### Substitution energy, change in volume per atom and distance to the site's neighbours of bismuth-doped crystals that contain germanium

We calculated the substitution energy, change in volume per atom and distance to the site's neighbours of 13 bismuth-doped crystals that contain germanium with PBEsol. The calculations used the unnamed code. The table gives the results.

```
crystal	crystal structure	defect	substitution energy (eV)	change in volume (%)	mean distance to neighbours (Å)
Ca3GeO	Imma	Bi-doped, cell of 30 atoms	-0.14	1.15	3.38
Si2Ge2SnC	Cm	Bi-doped, cell of 36 atoms	0.16	0.67	2.69
GaIn3GeTe5	Imm2	Bi-doped, cell of 30 atoms	0.63	0.09	3.00
CsGeBr3	R3m	Bi-doped, cell of 35 atoms	0.78	0.64	2.85
Si5Ge6Sn	P3m1	Bi-doped, cell of 48 atoms	0.86	0.63	2.70
Ge3Sn	P3m1	Bi-doped, cell of 36 atoms	0.93	2.22	2.82
ZnGeAs2	I-42d	Bi-doped, cell of 32 atoms	1.22	2.78	2.74
SiGe	P-6m2	Bi-doped, +0.8% biaxial strain in the (0001) plane, cell of 36 atoms	1.33	0.83	2.67
CdCu2GeS4	Pmn2_1	Bi-doped, cell of 32 atoms	1.47	3.22	2.62
Si4Ge3SnC2	Cm	Bi-doped, cell of 30 atoms	1.55	2.43	2.61
Pt2SiGe	P2_1/m	Bi-doped, cell of 32 atoms	2.20	3.19	2.84
Ni4SiGe	Pmn2_1	Bi-doped, cell of 24 atoms	3.17	5.00	2.62
MgGeN2	Pna2_1	Bi-doped, cell of 32 atoms	4.10	3.98	2.20
```

For distance to the site's neighbours, Bi-doped Ca3GeO stands at the top with 3.38 Å. Bi-doped MgGeN2 stands at the bottom with 2.20 Å. Distance to the site's neighbours and substitution energy mostly run in opposite directions. A larger distance to the site's neighbours usually comes with a lower substitution energy. Bi-doped Pt2SiGe and Bi-doped Si2Ge2SnC go against this trend. The distance to the site's neighbours of Bi-doped Pt2SiGe is larger (2.84 Å against 2.69 Å). Yet its substitution energy is higher: 2.20 eV against 0.16 eV.

The defects are neutral, and their energies are given for exchange of atoms with the pure elements.